# Calculated effective electron mass and volume per atom of crystals that contain nitrogen

The table lists the effective electron mass and volume per atom of 12 crystals that contain nitrogen, calculated with r2SCAN in VASP.

| crystal | structure | electron mass (mₑ) | volume per atom (Å³) |
|---|---|---|---|
| Th2BrN2Cl | P4mm | 0.71 | 20.612 |
| BeSiN2 | Pca2_1 | 0.51 | 8.573 |
| YAl2GaN4 | C2/m | 0.48 | 10.216 |
| Ta3N5 | Cmcm | 0.45 | 12.847 |
| LiPN2 | I-42d | 0.44 | 9.268 |
| SiGeN2O | Cm | 0.40 | 12.948 |
| Ge2N2O | Imm2 | 0.33 | 14.018 |
| ScAlIn2N4 | I-4 | 0.32 | 13.868 |
| Ga3In2B3N8 | Pm | 0.30 | 10.149 |
| ScInN2 | Cmmm | 0.20 | 12.109 |
| AlGa6InN8 | Cm | 0.18 | 11.790 |
| GeSn5N8 | F-43m | 0.12 | 12.664 |

Effective electron mass does not follow volume per atom in any clear way across these crystals. Of all entries, Th2BrN2Cl has the largest volume per atom, at 20.612 Å³, and BeSiN2 the smallest, at 8.573 Å³. Ta3N5 and GeSn5N8 have nearly the same volume per atom (12.847 Å³ and 12.664 Å³) but clearly different effective electron mass (0.45 mₑ and 0.12 mₑ).

Whether each of these crystals can be made is not shown by such calculations. Some of them exist only on paper.